**Calculated substitution energy, maximum gap near the Fermi level and distance to the site's neighbours for point defects in crystals that contain mercury**

For 7 point defects in crystals that contain mercury, substitution energy, maximum gap near the Fermi level and distance to the site's neighbours were calculated with r2SCAN using VASP. The results are given below.

| crystal | crystal structure | defect | substitution energy (eV) | max. gap near the Fermi level (eV) | mean distance to neighbours (Å) |
|---|---|---|---|---|---|
| CdHgS2 | P-4m2 | Au-doped, cell of 32 atoms | 2.5 | 0.258 | 2.47 |
| Na4HgP2 | R-3m | As-doped, cell of 28 atoms | -0.2 | 1.223 | 2.48 |
| Cd2HgSe3 | I-4m2 | As-doped, cell of 30 atoms | 2.2 | 0.298 | 2.59 |
| Mg2Hg2SeS3 | Fmm2 | Sb-doped, cell of 32 atoms | 2.7 | 0.596 | 2.74 |
| HgZnTe2 | I-42d | Bi-doped, cell of 32 atoms | 1.6 | 0.305 | 2.76 |
| MgHgSe2 | R3m | Te-doped, cell of 28 atoms | 0.6 | 0.613 | 2.78 |
| ZnHgS2 | Cm | Br-doped, cell of 36 atoms | 0.7 | 0.765 | 2.88 |

Of all entries, Sb-doped Mg2Hg2SeS3 has the highest substitution energy, 2.7 eV, and As-doped Na4HgP2 the lowest, -0.2 eV. Maximum gap near the Fermi level and substitution energy tend to move in opposite directions in this table. Compare Sb-doped Mg2Hg2SeS3 (maximum gap near the Fermi level 0.596 eV, substitution energy 2.7 eV) with As-doped Cd2HgSe3 (maximum gap near the Fermi level 0.298 eV, substitution energy 2.2 eV). Here the crystal with the larger maximum gap near the Fermi level has the higher substitution energy. The 3 crystals that contain sulfur have a mean substitution energy of 2.0 eV. The others have a mean of 1.1 eV. The defects carry no charge, and the pure elements serve as the reservoirs for exchanged atoms.